This entry collects distance to the site's neighbours and change in volume per atom for 9 point defects in crystals that contain aluminium. The values come from PET-OMat-S calculations carried out in UPET 0.3.1.

| crystal | crystal structure | defect | mean distance to neighbours (Å) | change in volume (%) |
|---|---|---|---|---|
| GaAlP2 | Pmn2_1 | 25% Cd, +1.5% biaxial strain in the (001) plane | 2.54 | 2.3 |
| Al2Ga3N5 | Cm | Cd-doped, cell of 30 atoms | 2.22 | 3.4 |
| AlCo | NiAs type | 5.56% In | 2.69 | 1.8 |
| AlGaAg2O4 | P-3m1 | Sc-doped, cell of 32 atoms | 2.10 | 2.9 |
| AlGa2N3 | P3m1 | 16.7% C | 2.01 | 2.1 |
| AlInCu2O4 | C2/m | Hg-doped, cell of 32 atoms | 2.40 | 5.2 |
| Al3In3Sb4P2 | P3m1 | 25% Si | 2.55 | 0.6 |
| Al | fcc | 1.85% Ta | 2.84 | 0.1 |
| AlCo2Si2 | P-3m1 | Ir-doped, cell of 45 atoms | 2.56 | 1.3 |

There is a broad tendency for the change in volume per atom to fall as the distance to the site's neighbours rises, with some exceptions. Hg-doped AlInCu2O4 does not follow this pattern: its distance to the site's neighbours is larger than that of AlGa2N3 with 16.7% C (2.40 Å against 2.01 Å), yet its change in volume per atom is larger (5.2 % against 2.1 %). Likewise, AlCo with 5.56% In has a larger distance to the site's neighbours than Al3In3Sb4P2 with 25% Si (2.69 Å and 2.55 Å respectively), although its change in volume per atom, 1.8 %, is larger than the 0.6 % found for Al3In3Sb4P2 with 25% Si.